The table lists lattice parameter c and volume per atom for 8 crystals of space group R3c that contain oxygen. All values were calculated with MACE-MPA-0 in MACE 0.3.16.

<table>
<tr><th>crystal</th><th>c (Å)</th><th>volume per atom (Å³)</th></tr>
<tr><td>ZnSiO3</td><td>12.5365</td><td>8.731</td></tr>
<tr><td>CrAlO3</td><td>13.4300</td><td>9.534</td></tr>
<tr><td>MgPbO3</td><td>14.5417</td><td>12.501</td></tr>
<tr><td>LiTaO3</td><td>13.9394</td><td>10.866</td></tr>
<tr><td>LiBiO3</td><td>14.4481</td><td>12.108</td></tr>
<tr><td>TaAgO3</td><td>13.9206</td><td>12.505</td></tr>
<tr><td>GaBiO3</td><td>13.9811</td><td>12.640</td></tr>
<tr><td>YInO3</td><td>15.0398</td><td>14.121</td></tr>
</table>

Compare volume per atom and lattice parameter c. In most cases, the crystal with the larger volume per atom also has the larger lattice parameter c. Compare TaAgO3 with LiBiO3. TaAgO3 has the larger volume per atom: 12.505 Å³ against 12.108 Å³. Its lattice parameter c is smaller, though: 13.9206 Å against 14.4481 Å. The volume per atom ranges from 8.731 Å³ for ZnSiO3 to 14.121 Å³ for YInO3.